**Band gap, effective electron mass and effective hole mass, crystals of space group Fm-3m that contain fluorine**

7 crystals of space group Fm-3m that contain fluorine. Columns: band gap, effective electron mass and effective hole mass. Values calculated with r2SCAN, run in VASP. Before the runs, all structures had been relaxed with PBEsol.

| crystal | band gap (eV) | electron mass (mₑ) | hole mass (mₑ) |
|---|---|---|---|
| Rb2KInF6 | 6.266 | 0.56 | 2.23 |
| Cs2NaBiF6 | 5.564 | 1.47 | 5.71 |
| Rb2KBiF6 | 5.302 | 2.56 | 2.03 |
| Cs2AgBiF6 | 3.106 | 0.74 | 0.83 |
| Na2ScInF6 | 2.652 | 0.80 | 1.01 |
| Cs2InBiF6 | 2.195 | 0.43 | 0.34 |
| Cs2CuBiF6 | 1.397 | 0.87 | 1.36 |

In most rows a larger effective hole mass goes with a larger band gap. Exception: Cs2CuBiF6 has the larger effective hole mass (1.36 mₑ vs 0.83 mₑ for Cs2AgBiF6), but its band gap is smaller (1.397 eV vs 3.106 eV). The largest band gap belongs to Rb2KInF6 (6.266 eV) and the smallest to Cs2CuBiF6 (1.397 eV).